**Elastic constant C44, mean nearest-neighbour distance and Debye temperature of crystals with the fluorite structure**

This memo covers 12 crystals with the fluorite structure. Their elastic constant C44, mean nearest-neighbour distance and Debye temperature come from PET-OMAD-S calculations run in UPET 0.3.1 and are given in the table that follows.

| crystal | C44 (GPa) | mean nearest-neighbour distance (Å) | elastic Debye temperature (K) |
|---|---|---|---|
| PbCl2 | 7 | 2.9987 | 157.57 |
| PtSn2 | 10 | 2.7926 | 138.76 |
| RhSn2 | 28 | 2.7346 | 227.82 |
| TiAl2 | 17 | 2.6626 | 274.10 |
| SiGe2 | 3 | 2.6484 | 129.98 |
| PtSi2 | 27 | 2.4908 | 220.83 |
| NiGe2 | 27 | 2.4536 | 277.20 |
| CaF2 | 34 | 2.3465 | 511.40 |
| NiSi2 | 52 | 2.3359 | 453.29 |
| CdF2 | 19 | 2.3341 | 301.22 |
| CaH2 | 32 | 2.3156 | 598.49 |
| ScH2 | 70 | 2.0457 | 710.68 |

The mean nearest-neighbour distance spans a range from 2.0457 Å for ScH2 up to 2.9987 Å for PbCl2. Sorting by mean nearest-neighbour distance and by Debye temperature gives broadly opposite orders, since crystals with a larger mean nearest-neighbour distance tend to have a lower Debye temperature. PbCl2 and SiGe2 go against this tendency. The mean nearest-neighbour distance of PbCl2 (2.9987 Å) is larger than that of SiGe2 (2.6484 Å), yet its Debye temperature (157.57 K) is higher than the Debye temperature of SiGe2 (129.98 K). CdF2 and CaH2 are close in mean nearest-neighbour distance, at 2.3341 Å and 2.3156 Å, while their Debye temperature differs noticeably: 301.22 K for CdF2, 598.49 K for CaH2.